The substitution energy and gap between filled and empty levels of 9 phosphorus-doped crystals that contain oxygen were computed with PBEsol. VASP was used for all runs, and the table shows the results.

\begin{tabular}{lrrrr}
\hline
crystal & crystal structure & defect & substitution energy (eV) & gap between filled and empty levels (eV) \\
\hline
MgZn6CdO8 & Cm & P-doped, cell of 32 atoms & 4.511 & 0.0 \\
Cs3AlO3 & P2\_1/c & P-doped, cell of 28 atoms & 5.072 & 0.5 \\
HfSO & P2\_13 & P-doped, cell of 24 atoms & 3.124 & 0.0 \\
HfTi3O8 & C222 & P-doped, cell of 36 atoms & 7.042 & 0.4 \\
NaNO2 & Imm2 & P-doped, cell of 32 atoms & 3.784 & 0.0 \\
WPbO4 & I4\_1/a & P-doped, cell of 24 atoms & 5.606 & 0.2 \\
Sr2ZrTiO6 & I4/m & P-doped, cell of 40 atoms & 7.592 & 0.5 \\
Ag2O & Pn-3m & P-doped, cell of 24 atoms & 1.466 & 0.0 \\
Bi2SO2 & I4/mmm & P-doped, cell of 25 atoms & 5.441 & 0.0 \\
\hline
\end{tabular}

As a tendency, the gap between filled and empty levels is larger in crystals whose substitution energy is higher. An exception to the trend: P-doped WPbO4 has a higher substitution energy than P-doped Cs3AlO3 (5.606 eV against 5.072 eV), but a smaller gap between filled and empty levels (0.2 eV against 0.5 eV). The highest substitution energy belongs to P-doped Sr2ZrTiO6, at 7.592 eV. The lowest belongs to P-doped Ag2O, at 1.466 eV. We consider neutral defects only. Their energies assume that atoms are exchanged with the pure elements.